Table of formation energy and net spin moment per atom for crystals of space group I4/mmm

Listed are 8 crystals of space group I4/mmm. For each, formation energy and net spin moment per atom were calculated with PBE, using VASP 6.6.1.

```
crystal      formation energy (eV/atom)  net moment per atom (μB)
Zr4Cr4Si5P2                       -0.71                      0.00
LuFeC4                             0.63                      0.00
Ti2V2Pt4B7                        -0.24                      0.00
ZrMn4Al8                          -0.36                      0.00
Zr2VN3                            -1.44                      0.27
Ba3Ru2O7                          -1.92                      0.35
VMn4Al8                           -0.18                      0.56
LaMnPb2                           -0.18                      0.97
```

Net spin moment per atom and formation energy show no clear relation in this table. Formation energy: maximum 0.63 eV/atom for LuFeC4, minimum -1.92 eV/atom for Ba3Ru2O7.